For each of 12 films that contain tellurium the table gives electron affinity and ionisation energy from PBE calculations run in PySCF 2.15.1. Before the property calculations, each structure was relaxed with PBEsol.

```
crystal          crystal structure                    film  electron affinity (eV)  ionisation energy (eV)
EuTe(001)                rock salt                  15.9 Å                   3.637                    3.68
Sn3Te2Se(10-10)              P-3m1                  11.3 Å                   3.971                    3.99
InTe(101)                   I4/mcm                   8.1 Å                   4.018                    4.21
Pb3TeSe2(110)               I4/mmm                   6.2 Å                   3.334                    4.33
KInTe2(101)                 I4/mcm                  11.1 Å                   3.209                    4.44
HgTe(110)              zinc blende                  13.8 Å                   4.075                    4.45
GeTe(11-20)                    R3m                  16.6 Å                   4.025                    4.63
Pb2TeS(11-20)                 P3m1                   4.3 Å                   3.643                    4.77
IrSbTe(100)                 Pca2_1                   9.6 Å                   4.656                    4.77
CdTe(110)              zinc blende                   9.3 Å                   3.667                    5.23
Cd3Te2S(10-10)                   –  12 Å, S at the surface                   4.308                    5.45
Cd2TeS(11-20)                 P3m1                   4.3 Å                   3.328                    5.77
```

Here the ionisation energy gives no clear indication of the electron affinity. KInTe2(101) and HgTe(110) have nearly the same ionisation energy (4.44 eV and 4.45 eV) but clearly different electron affinities (3.209 eV and 4.075 eV).